Below are the Young's modulus, effective electron mass and elastic constant C44 of 9 crystals with the half-Heusler structure. All values were calculated with r2SCAN, using the unnamed plane-wave code.

\begin{tabular}{lrrr}
\hline
crystal & Young's modulus (GPa) & electron mass (mₑ) & C44 (GPa) \\
\hline
ScPdSb & 132 & 0.81 & 60.28 \\
HfPtSi & 192 & 1.04 & 88.35 \\
TiNiSi & 261 & 0.93 & 113.60 \\
ScAuGe & 121 & 0.64 & 62.35 \\
TiNiGe & 236 & 0.94 & 103.86 \\
VCoSi & 299 & 0.39 & 123.82 \\
VFeBi & 96 & 0.63 & 16.41 \\
ScPtSb & 156 & 1.12 & 68.50 \\
CaMgGe & 77 & 0.36 & 25.50 \\
\hline
\end{tabular}

Highest value of Young's modulus: VCoSi, 299 GPa. Lowest value: CaMgGe, 77 GPa. In most cases, a crystal whose elastic constant C44 is higher also has a higher Young's modulus. Compare ScAuGe with ScPdSb: the elastic constant C44 is 62.35 GPa and 60.28 GPa, so ScAuGe has the higher elastic constant C44. The Young's modulus of ScAuGe (121 GPa) is nevertheless lower than that of ScPdSb (132 GPa). Mean Young's modulus: 251 GPa for the 3 crystals that contain silicon, 136 GPa for the rest.